This table covers 8 crystals of space group I-42d. The columns give band gap, lattice parameter a and density, calculated with optB88-vdW in SIESTA 5.4.2. The mean atomic mass follows directly from the formula. It was not calculated.

```
crystal  band gap (eV)  mean atomic mass (u)  a (Å)  density (g/cm³)
Ge2SnN4            0.7                 45.71   7.16            5.898
GeSnP2             0.0                 63.32   6.78            4.352
SiSnP2             0.0                 52.19   6.70            3.821
ZnSnSb2            0.0                106.90   6.38            5.437
InAgS2             0.3                 71.70   5.93            4.719
AgGaS2             0.9                 60.43   5.83            4.447
Al2GeSe            1.3                 51.39   5.82            3.424
ZnSiP2             1.4                 38.85   5.46            3.266
```

The lattice parameter a is largest for Ge2SnN4 (7.16 Å) and smallest for ZnSiP2 (5.46 Å). Crystals with a larger band gap mostly have a smaller lattice parameter a. Compare Ge2SnN4 and ZnSnSb2. For Ge2SnN4, the band gap is 0.7 eV, for ZnSnSb2 it is 0.0 eV. So the band gap of Ge2SnN4 is larger. But the lattice parameter a of Ge2SnN4, 7.16 Å, is larger than that of ZnSnSb2, 6.38 Å. 4 crystals contain tin. Their mean lattice parameter a is 6.75 Å. For the others it is 5.76 Å.